For 15 tin-doped crystals that contain silicon, the distance to the site's neighbours, change in volume per atom and substitution energy were calculated with PET-OMAD-S using UPET, and the results are collected below.

| crystal | crystal structure | defect | mean distance to neighbours (Å) | change in volume (%) | substitution energy (eV) |
|---|---|---|---|---|---|
| Nb2WSi3C6 | P3m1 | Sn-doped, cell of 48 atoms | 2.375 | 4.059 | 5.36 |
| Si2CN4 | Aea2 | Sn-doped, cell of 28 atoms | 1.887 | -0.683 | 3.80 |
| Nb4FeSi | P4/mcc | Sn-doped, cell of 24 atoms | 2.762 | 2.897 | 1.99 |
| ZnCu2SiTe4 | I-42m | Sn-doped, cell of 32 atoms | 2.581 | -0.013 | 1.42 |
| Ti8Si7Ge | C2/m | Sn-doped, cell of 32 atoms | 2.833 | 2.408 | 1.05 |
| SiB3 | Imma | Sn-doped, cell of 32 atoms | 2.175 | 2.532 | 0.95 |
| NaAlSi | P4/nmm | Sn-doped, cell of 24 atoms | 2.683 | 3.010 | 0.90 |
| PtSi | Pnma | Sn-doped, cell of 32 atoms | 2.735 | 1.925 | 0.82 |
| ZrSi2 | Cmcm | Sn-doped, +1.2% biaxial strain in the (001) plane, cell of 30 atoms | 2.820 | 0.909 | 0.50 |
| SiGe | R-3m | Sn-doped, cell of 32 atoms | 2.552 | 1.509 | 0.42 |
| PdSi | P2_13 | Sn-doped, cell of 32 atoms | 2.866 | 2.110 | 0.41 |
| SiGe9 | I-4 | Sn-doped, cell of 40 atoms | 2.589 | 1.537 | 0.22 |
| Pd4Si3Ge | R3 | Sn-doped, cell of 32 atoms | 2.864 | 1.442 | 0.22 |
| SrAg2Si2 | I4/mmm | Sn-doped, cell of 25 atoms | 2.575 | 2.607 | 0.06 |
| Si3Ge4C | R3m | Sn-doped, cell of 32 atoms | 2.486 | 2.103 | -0.76 |

Of all the crystals listed, Sn-doped PdSi comes out with the largest distance to the site's neighbours (2.866 Å), while Sn-doped Si2CN4 has the smallest (1.887 Å). The substitution energy and the distance to the site's neighbours vary largely independently of each other across the table. Averaged over the 3 crystals that contain carbon, the distance to the site's neighbours is 2.249 Å. For the rest it is 2.670 Å.